Table of band gap, minimum optical phonon frequency and refractive index for crystals that contain oxygen

The table lists the band gap, minimum optical phonon frequency and refractive index of 13 crystals that contain oxygen. All values were calculated with PBE in VASP.

```
crystal            band gap (eV)  min. optical phonon at Γ (cm⁻¹)  long-wavelength refractive index
MgZn2WO6 (I4/m)              1.6                           −256.1                             2.438
Ce2ZrO6 (P-3m1)              1.7                             44.3                             2.715
Ca4PdO6 (R-3c)               1.8                            104.4                             2.260
CeO2 (fluorite)              1.9                            256.4                             2.820
TiGeO3 (Amm2)                2.1                           −167.2                             2.539
Li2MoSnO6 (R3)               2.1                            149.7                             2.414
TiO2 (P2_1/c)                2.3                            129.8                             2.750
CuScO2 (P6_3/mmc)            2.4                             52.6                             2.421
Rb3NbO8 (I-42m)              2.8                             32.4                             1.640
NaMgBO3 (C2/c)               3.6                             55.8                             1.645
BaSrHf2O6 (Imm2)             3.8                             29.5                             2.123
NaLi7O4 (P-43m)              4.4                            127.6                             1.716
GaPO4 (I-4)                  4.6                            129.3                             1.563
```

The band gap tends to fall as the refractive index rises. It is mostly smaller where the refractive index is higher. TiO2 is an exception. Its refractive index is higher than that of Ca4PdO6, 2.750 against 2.260. Yet its band gap is larger, 2.3 eV against 1.8 eV.

Band gaps from PBE usually fall short of measured ones. The phonon table lists imaginary frequencies as negative numbers. Any such value means the structure is not stable in this arrangement.